## Data brief: Fermi velocity and bulk modulus of crystals of space group Pmmm

The Fermi velocity and bulk modulus of 10 crystals of space group Pmmm were computed at the PBEsol level with VASP 6.6.1. The table below gives the results.

| crystal | mean Fermi velocity (×10⁵ m/s) | bulk modulus (GPa) |
|---|---|---|
| Co2AgIr | 2.3 | 182 |
| CoNiCu2 | 2.4 | 195 |
| AlFeRe2 | 3.4 | 264 |
| Nb2AlCu | 3.9 | 166 |
| TiTaCu2 | 4.0 | 166 |
| TiTaAl2 | 4.1 | 143 |
| Ru3W | 4.2 | 337 |
| TiTaPtRu | 4.3 | 247 |
| AlCuRh | 7.1 | 139 |
| Zn2NiPt | 8.0 | 188 |

In this set, the Fermi velocity did not follow the bulk modulus in any clear way. Across the table, the Fermi velocity ranged from 2.3 ×10⁵ m/s for Co2AgIr to 8.0 ×10⁵ m/s for Zn2NiPt.